Below are the density of states near the Fermi level and work function of 6 films that contain gold. All values come from calculations with WC in GPAW. The geometry of each crystal was taken from a previous relaxation with PBE.

<table>
<tr><th>crystal</th><th>crystal structure</th><th>film</th><th>DOS within 0.2 eV of the Fermi level (states/eV per atom)</th><th>work function (eV)</th></tr>
<tr><td>Li2Ag3Au(10-10)</td><td>–</td><td>8 Å, Au at the surface</td><td>0.291</td><td>4.61</td></tr>
<tr><td>Au5Pt(100)</td><td>C2/m</td><td>21.2 Å</td><td>0.377</td><td>5.32</td></tr>
<tr><td>InAu2Pd6Sb3(100)</td><td>–</td><td>8 Å, Au at the surface</td><td>0.607</td><td>5.04</td></tr>
<tr><td>In2AuSn2(001)</td><td>C2/m</td><td>6.4 Å</td><td>0.438</td><td>4.24</td></tr>
<tr><td>AuPdSn8(010)</td><td>C222</td><td>11.7 Å</td><td>0.456</td><td>4.13</td></tr>
<tr><td>ZnAu(110)</td><td>CsCl type</td><td>11.2 Å</td><td>0.250</td><td>4.95</td></tr>
</table>

With 0.607 states/eV per atom, the density of states near the Fermi level of InAu2Pd6Sb3(100) is the highest in the table. The density of states near the Fermi level of ZnAu(110), 0.250 states/eV per atom, is the lowest. Comparing the work function with the density of states near the Fermi level, no clear pattern appears in these data.